**A table of Debye temperature, refractive index, longitudinal speed of sound and shear modulus for crystals of space group Pm-3m**

We calculated the Debye temperature, refractive index, longitudinal speed of sound and shear modulus of 15 crystals of space group Pm-3m with PBEsol, using VASP. The table shows the results.

```
crystal,elastic Debye temperature (K),long-wavelength refractive index,longitudinal speed of sound (km/s),shear modulus (GPa)
Li8SO3,752.12,1.831,8.15,45.80
Li3AgCl4,295.97,1.914,4.53,16.88
Sr3PbTe4,193.10,3.034,3.38,21.05
Li8Se3S,418.86,2.078,5.31,28.46
Na8SO3,425.20,1.859,5.68,23.84
Rb3KI4,114.13,1.698,2.30,5.44
Rb3KH4,220.19,1.713,3.22,9.52
Cs3KBr4,122.13,1.623,2.43,5.99
K8Se3S,201.93,1.821,3.66,9.03
Cs3NaF4,194.25,1.519,3.21,12.14
NaLi3I4,192.23,2.013,3.03,12.80
Ba4SO3,285.56,2.158,4.45,33.61
Ba4Te3S,189.89,2.449,3.45,19.32
Na8Se3O,264.07,1.997,4.15,13.48
CsNa3I4,126.96,1.798,2.47,6.22
```

The highest refractive index belongs to Sr3PbTe4, at 3.034, while Cs3NaF4 has the lowest, at 1.519. The refractive index and the shear modulus tend to rise together: a higher refractive index usually goes with a higher shear modulus.

The tendency does not hold for Ba4Te3S and Li8SO3. Although the refractive index of Ba4Te3S is higher (2.449 against 1.831), its shear modulus is lower (19.32 GPa against 45.80 GPa). Likewise, NaLi3I4 has a higher refractive index than Na8SO3 (2.013 and 1.859), while its shear modulus is lower, with 12.80 GPa compared with 23.84 GPa.